This table covers 11 films that contain tantalum. Listed are surface energy and electron affinity, calculated at the PBEsol level with VASP 6.6.1.

| crystal | crystal structure | film | surface energy (J/m²) | electron affinity (eV) |
|---|---|---|---|---|
| BaTa2O6(100) | Pbam | 9.1 Å | 0.82 | 3.12 |
| LaTaO4(110) | Cmc2_1 | 11.4 Å | 0.89 | 1.82 |
| Ba2LaTaO6(010) | C2/m | 6.0 Å | 1.00 | 2.29 |
| TaNO(100) | C2/m | 18.7 Å | 1.06 | 4.70 |
| LiLa2TaO6(010) | P2_1/c | 8.6 Å | 1.09 | 2.07 |
| MgTa2O6(100) | P4_2/mnm | 9.5 Å | 1.21 | 4.85 |
| Li2TaSbO6(11-20) | R-3 | 10.3 Å | 1.42 | 4.84 |
| ScTaO4(100) | Cmmm | 6.7 Å | 1.50 | 5.69 |
| Ta2ZnO6(001) | P4_2/mnm | 9.2 Å | 1.90 | 4.95 |
| TaNbAs2(010) | Imm2 | 3.4 Å | 1.96 | 4.92 |
| TaAs(11-20) | WC type | 6.8 Å | 2.21 | 4.48 |

Crystals with a higher surface energy mostly have a larger electron affinity as well. TaAs(11-20) and MgTa2O6(100) do not fit this pattern. Surface energy is higher for TaAs(11-20) (2.21 J/m² against 1.21 J/m²), while its electron affinity is smaller (4.48 eV against 4.85 eV). Of all entries, ScTaO4(100) shows the largest electron affinity and LaTaO4(110) the smallest: 5.69 eV against 1.82 eV. Of the crystals, 3 contain lanthanum. Their electron affinity averages 2.06 eV, against 4.69 eV for the remainder.